**Table of work function and density of states near the Fermi level for films with (010) faces**

The table below lists the work function and density of states near the Fermi level of 8 films with (010) faces, all calculated with PBEsol in PySCF 2.15.1. All crystal structures were relaxed beforehand with PBE.

| crystal | crystal structure | film | work function (eV) | DOS within 0.2 eV of the Fermi level (states/eV per atom) |
|---|---|---|---|---|
| W3Si4Ge2(010) | Fmm2 | 6.9 Å | 4.48 | 0.69 |
| BaSb2(010) | C2/m | 10.3 Å | 3.39 | 0.59 |
| CuAuSn2(010) | – | 11 Å, Sn at the surface | 4.44 | 0.53 |
| NbW(010) | Cmmm | 15.9 Å | 4.87 | 0.80 |
| WMoSi4(010) | Cmmm | 7.9 Å | 4.55 | 0.49 |
| Cu2Au2Sn3Pb(010) | – | 11 Å, Pb at the surface | 4.13 | 0.54 |
| Cu2Au2SiSn3(010) | – | 11 Å, Si at the surface | 4.80 | 0.47 |
| Bi3Sb(010) | Cm | 6.8 Å | 4.08 | 0.27 |

Among these crystals, NbW(010) has the largest work function, 4.87 eV, and BaSb2(010) the smallest work function, 3.39 eV. Within this set, the work function does not follow the density of states near the Fermi level in any obvious way. The 3 crystals that contain tungsten have a mean work function of 4.63 eV, compared with 4.17 eV for the rest.